### Table of elastic constant C11 and density for crystals of space group Pm-3m

For 15 crystals of space group Pm-3m, the table gives the elastic constant C11 and density as calculated with PET-OMat-S in UPET.

| crystal | C11 (GPa) | density (g/cm³) |
|---|---|---|
| Hf4CN3 | 530.57 | 13.4 |
| ZrHf3N4 | 513.26 | 12.0 |
| Zr3WN4 | 513.01 | 9.2 |
| CoW15 | 444.44 | 18.4 |
| NdB6 | 436.52 | 4.9 |
| Fe3SnC | 379.98 | 8.9 |
| ZnNi3C | 364.47 | 7.9 |
| Ni4N | 337.00 | 8.0 |
| AlFe3Si | 298.52 | 5.2 |
| ScIn3N4 | 260.63 | 7.3 |
| Fe3PdN | 249.43 | 8.2 |
| Si | 209.49 | 2.9 |
| Fe4N | 196.29 | 7.3 |
| Sc3SnN | 195.96 | 5.0 |
| SrCd3Se4 | 101.35 | 5.9 |

- The elastic constant C11 is highest for Hf4CN3 and lowest for SrCd3Se4: 530.57 GPa against 101.35 GPa.
- On the whole, the crystals with the higher density also have the higher elastic constant C11.
- The tendency fails for Fe3PdN against NdB6: the density of Fe3PdN is higher (8.2 g/cm³ versus 4.9 g/cm³), and still its elastic constant C11 is lower (249.43 GPa versus 436.52 GPa).